## Table of gap between filled and empty levels and change in volume per atom for point defects in crystals that contain oxygen

For 12 point defects in crystals that contain oxygen, the gap between filled and empty levels and change in volume per atom were calculated with r2SCAN using VASP 6.6.1, and the results are given below.

| crystal | crystal structure | defect | gap between filled and empty levels (eV) | change in volume (%) |
|---|---|---|---|---|
| RbLuO2 | R-3m | 25% Hf | 0.0 | -2.0 |
| ZrHfO4 | P-4m2 | 12.5% Y | 0.0 | 1.1 |
| Sr2SnO4 | Cmce | Bi-doped, cell of 28 atoms | 0.3 | 3.8 |
| Mg2Hf3O8 | P6_3mc | Cu-doped, cell of 26 atoms | 0.3 | -0.4 |
| TaNbO5 | P2_1/m | 5% N | 0.7 | 0.5 |
| Mg7ZnO8 | Cmmm | 7.14% Au | 0.9 | 3.6 |
| TiO2 | P4_2/mnm | 12.5% Pd | 1.0 | 0.4 |
| Pb2SO5 | C2/m | 12.5% In | 1.2 | -0.9 |
| ZrHfTi2O8 | Pm | P-doped, cell of 24 atoms | 1.3 | -2.4 |
| AlAgO2 | P6_3/mmc | S-doped, cell of 32 atoms | 1.9 | 4.2 |
| ZrSn3O8 | Immm | Ti-doped, cell of 24 atoms | 2.5 | -1.7 |
| Zr3GeO8 | I-42m | S-doped, cell of 24 atoms | 3.0 | 6.8 |

The mean gap between filled and empty levels is 1.7 eV among the 4 crystals that contain zirconium and 0.8 eV among the others. The gap between filled and empty levels does not follow the change in volume per atom in any clear way here.